## Fermi velocity and density across crystals that contain palladium

Here is a table of 10 crystals that contain palladium with their Fermi velocity and density, all calculated with LDA in VASP.

| crystal | mean Fermi velocity (×10⁵ m/s) | density (g/cm³) |
|---|---|---|
| LiPd (CsCl type) | 7.54 | 7.7 |
| InAuPdSn (F-43m) | 7.40 | 11.8 |
| CuPd2Sn (Heusler) | 9.30 | 11.1 |
| LiAl2Pd (Heusler) | 10.75 | 5.2 |
| AuPd2Bi (Heusler) | 8.05 | 14.8 |
| PdSn (NiAs type) | 8.32 | 9.7 |
| Pd2Si (antifluorite) | 5.60 | 9.0 |
| Au3Pd (I4/mmm) | 9.35 | 18.1 |
| GaPd (CsCl type) | 8.94 | 10.4 |
| CuPd3 (I4/mmm) | 2.46 | 11.8 |

The Fermi velocity does not say much about the density here. The two do not follow any clear pattern. CuPd2Sn and Au3Pd almost match in Fermi velocity (9.30 ×10⁵ m/s, 9.35 ×10⁵ m/s), and still the density separates them clearly (11.1 g/cm³, 18.1 g/cm³).